## Computed values of effective electron mass and minimum direct gap for crystals of space group P-6m2

For 6 crystals of space group P-6m2, the effective electron mass and minimum direct gap were computed at the r2SCAN level with GPAW 26.7.0. The results are collected in the table. The geometries used here had been relaxed with PBE+D3(BJ).

| crystal | electron mass (mₑ) | minimum direct gap (eV) |
|---|---|---|
| MoTeSe | 0.71 | 0.7 |
| MoSeS | 0.64 | 0.9 |
| WSeS | 0.44 | 1.1 |
| GaInS2 | 0.19 | 1.5 |
| WMoS4 | 0.55 | 1.6 |
| Al2SeS | 0.83 | 2.8 |

The largest effective electron mass in the table is found for Al2SeS (0.83 mₑ), the smallest for GaInS2 (0.19 mₑ). The values in the table give no indication of a clear link between the effective electron mass and the minimum direct gap.